This table contains 12 crystals of three elements with their band gaps, calculated with optB88-vdW in SIESTA. Before the property calculations, each structure was relaxed with HSE06. Unlike the other columns, mean atomic mass does not come from the calculations but from the formula.

```
crystal	band gap (eV)	mean atomic mass (u)
GaCuTe2 (I-42d)	0.4	97.1
CsBaI3 (Cmcm)	4.0	130.2
MgWO4 (P2/c)	3.4	45.4
Ca2SnO4 (Pbam)	2.9	37.6
BiVO4 (I4_1/amd)	2.8	54.0
Mg4VO5 (I4/m)	0.7	22.8
CsSnI3 (Cmcm)	1.8	126.5
NiMoO4 (Cmcm)	0.9	36.4
V2Zn2O7 (C2/m)	2.5	31.3
ZnSiO3 (R-3)	4.1	28.3
CsPbI3 (Cmcm)	2.4	144.2
MnWO4 (P2/c)	1.0	50.5
```

There is no evident relation between mean atomic mass and band gap among these crystals. The largest value of band gap belongs to ZnSiO3 (4.1 eV), the smallest to GaCuTe2 (0.4 eV).